# Crystals of space group Cm: density of states near the Fermi level, volume per atom and density

The table holds calculated density of states near the Fermi level, volume per atom and density. It covers 8 crystals of space group Cm. The method is PBEsol, and the program is GPAW.

| crystal | DOS within 0.2 eV of the Fermi level (states/eV per atom) | volume per atom (Å³) | density (g/cm³) |
|---|---|---|---|
| TaMo3CN | 0.56 | 12.34 | 11.1 |
| NbWSi2Ge2 | 0.27 | 14.66 | 9.0 |
| MgIn2Sb | 0.32 | 25.19 | 6.2 |
| Ba2Sn2Te3Se3 | 0.18 | 33.54 | 5.6 |
| Sr2Sn2Te3Se3 | 0.19 | 31.33 | 5.5 |
| Ca2Sn2Te3Se3 | 0.20 | 29.49 | 5.3 |
| SiGe4Sn3 | 0.12 | 26.76 | 5.2 |
| Si3Ge3Sn2 | 0.06 | 24.33 | 4.6 |

Crystals with a higher density mostly have a higher density of states near the Fermi level as well. Ba2Sn2Te3Se3 and Ca2Sn2Te3Se3 run against this tendency. The density of Ba2Sn2Te3Se3 is higher, at 5.6 g/cm³ against 5.3 g/cm³. Yet its density of states near the Fermi level is lower, at 0.18 states/eV per atom against 0.20 states/eV per atom. In Ca2Sn2Te3Se3 0.20 states/eV per atom, Sr2Sn2Te3Se3 0.19 states/eV per atom, Ba2Sn2Te3Se3 0.18 states/eV per atom, one element goes down its group of the periodic table. The density of states near the Fermi level decreases steadily along the series. The mean density of states near the Fermi level is 0.15 states/eV per atom for the 5 crystals that contain tin. For the remaining crystals it is 0.38 states/eV per atom. The density of states near the Fermi level ranges from 0.06 states/eV per atom for Si3Ge3Sn2 to 0.56 states/eV per atom for TaMo3CN.